The volume per atom, bulk modulus and maximum zone-centre phonon frequency without LO shift of crystals of four elements

Calculations with SevenNet at the SevenNet-l3i5 level furnish the volume per atom, bulk modulus and maximum zone-centre phonon frequency without LO shift of the 13 crystals of four elements collected in the following table.

```
crystal              volume per atom (Å³)  bulk modulus (GPa)  max. phonon at Γ, no LO shift (cm⁻¹)
SiGeSn2O6 (R3)                      14.91                34.9                                708.16
Hf3Ti3Si2C4 (P3m1)                  13.45               176.0                                634.90
Ba3Hf2TaO9 (P4/mmm)                 14.60               161.9                                625.25
AlFeBi2O6 (R3)                      12.12               102.5                                636.80
Sc2Pb3O5F2 (I4/mmm)                 15.60                74.4                                633.42
Ca2TiMnO6 (Fm-3m)                   11.28               169.8                                801.98
Sr2HfTiN4 (C2/m)                    13.88               137.9                                576.21
Cu2Ir2W3Mo (Pm)                     14.69               268.9                                210.83
Pd3PtSiGe3 (Pm)                     16.37               125.3                                310.12
ZrCrAgSe4 (P2/m)                    23.78                44.7                                254.85
TiWSi2Ge2 (F222)                    15.02               155.6                                369.59
Al3NiPtIr (P4mm)                    13.64               188.4                                385.08
NaNb2AgO6 (R3)                      12.73               104.6                                868.92
```

No crystal in the table exceeds NaNb2AgO6 in maximum zone-centre phonon frequency without LO shift (868.92 cm⁻¹), and none falls below Cu2Ir2W3Mo (210.83 cm⁻¹). In most cases, the crystal with the larger volume per atom of a given pair is the one with the lower maximum zone-centre phonon frequency without LO shift. Compare SiGeSn2O6 with Al3NiPtIr. With 14.91 Å³ against 13.64 Å³, SiGeSn2O6 has a larger volume per atom, yet its maximum zone-centre phonon frequency without LO shift of 708.16 cm⁻¹ is higher than the 385.08 cm⁻¹ of Al3NiPtIr. Although the volume per atom of SiGeSn2O6, 14.91 Å³, is close to that of Cu2Ir2W3Mo, 14.69 Å³, their maximum zone-centre phonon frequencies without LO shift differ markedly, at 708.16 cm⁻¹ and 210.83 cm⁻¹. The 6 crystals that contain oxygen have a mean maximum zone-centre phonon frequency without LO shift of 712.42 cm⁻¹, the remainder one of 391.65 cm⁻¹.